Calculated volume per atom, shear modulus, density and maximum zone-centre phonon frequency without LO shift for crystals of space group P-3m1

For 13 crystals of space group P-3m1 I calculated the volume per atom, shear modulus, density and maximum zone-centre phonon frequency without LO shift with PBEsol, using VASP. The results are in the table below.

| crystal | volume per atom (Å³) | shear modulus (GPa) | density (g/cm³) | max. phonon at Γ, no LO shift (cm⁻¹) |
|---|---|---|---|---|
| Sr2CaBi2 | 37.5 | 13.01 | 5.609 | 134.1 |
| In3Te2S | 26.7 | 13.49 | 6.558 | 145.4 |
| La2S3 | 25.5 | 21.76 | 4.865 | 267.1 |
| LaIn2N3 | 14.3 | 64.12 | 7.971 | 522.5 |
| MgNi2O3 | 9.1 | 94.23 | 5.793 | 530.7 |
| HfNb2C3 | 11.4 | 212.27 | 9.743 | 638.0 |
| Sc3C2F | 12.9 | 64.98 | 3.818 | 641.0 |
| HfNb2CN2 | 11.0 | 177.17 | 10.193 | 658.3 |
| TiNbC2 | 11.1 | 160.12 | 6.178 | 660.1 |
| LuGa2InO6 | 11.6 | 78.82 | 7.490 | 681.1 |
| Mg2GeO4 | 11.0 | 63.76 | 3.991 | 771.9 |
| Cs2PdC2 | 28.4 | 13.14 | 4.640 | 1823.7 |
| Hf2CN4 | 12.1 | 33.26 | 8.365 | 2110.7 |

The highest shear modulus in the table belongs to HfNb2C3 (212.27 GPa), the lowest to Sr2CaBi2 (13.01 GPa). Crystals with a higher shear modulus mostly have a smaller volume per atom, though not in every case. One exception is HfNb2C3: its shear modulus is higher than that of MgNi2O3 (212.27 GPa against 94.23 GPa), yet its volume per atom is larger (11.4 Å³ against 9.1 Å³). LuGa2InO6 and Mg2GeO4 likewise do not fit. Of the two, LuGa2InO6 has the higher shear modulus, 78.82 GPa as opposed to 63.76 GPa, yet I get a volume per atom of 11.6 Å³ for LuGa2InO6, which is larger than the 11.0 Å³ of Mg2GeO4. For the crystals that contain niobium, 3 in all, the shear modulus averages 183.19 GPa. For the remaining ones it averages 46.06 GPa.